The following table contains calculated values: the ionisation energy and band gap of 9 films that contain nitrogen, obtained with LDA in GPAW 26.7.0. Before the present calculations, all structures were relaxed with PBE.

```
crystal	crystal structure	film	ionisation energy (eV)	band gap (eV)
Al2B5N7(110)	–	9 Å, Al at the surface	3.099	0.2
In2PN(11-20)	P3m1	9.7 Å	5.304	0.3
AlGaPN(11-20)	P3m1	8.9 Å	5.339	0.5
Ga2PN(11-20)	P3m1	7.1 Å	5.546	1.0
Al2PN(11-20)	R3m	7.0 Å	5.374	1.3
GaN(10-10)	wurtzite	11.2 Å	6.037	1.5
TiHgN2(11-20)	P3m1	3.4 Å	4.774	1.6
AlN(110)	zinc blende	10.9 Å	5.860	2.5
Si2N2O(010)	Cmc2_1	11.1 Å	6.663	3.1
```

A tendency can be seen in the table: a higher ionisation energy mostly comes with a larger band gap. An exception is Ga2PN(11-20). Its ionisation energy of 5.546 eV exceeds the 4.774 eV of TiHgN2(11-20), but its band gap, 1.0 eV, is smaller than that of TiHgN2(11-20), 1.6 eV. The band gap is largest for Si2N2O(010), at 3.1 eV, and smallest for Al2B5N7(110), at 0.2 eV.